Table of band gap and minimum optical phonon frequency for crystals of space group Pm-3m that contain fluorine

Here I collect 9 crystals of space group Pm-3m that contain fluorine and give their band gap and minimum optical phonon frequency, each calculated with PBEsol using VASP.

| crystal | band gap (eV) | min. optical phonon at Γ (cm⁻¹) |
|---|---|---|
| Rb3TeF | 2.16 | 47.8 |
| Na3TeF | 2.18 | 108.6 |
| Ca3AsF3 | 2.19 | -172.0 |
| Cs3TeF | 2.22 | 32.0 |
| K3TeF | 2.47 | 78.7 |
| SrCd3F8 | 3.38 | 50.6 |
| Mg3NF3 | 3.71 | 191.8 |
| Li3OF | 4.80 | -181.4 |
| SrCa3F8 | 6.99 | 117.9 |

There is no clear tendency linking the band gaps and the minimum optical phonon frequencies of these crystals. The band gap ranges from 2.16 eV for Rb3TeF to 6.99 eV for SrCa3F8. Where you see a negative phonon frequency in the table, read it as an imaginary frequency. It shows that the structure is not stable in this form.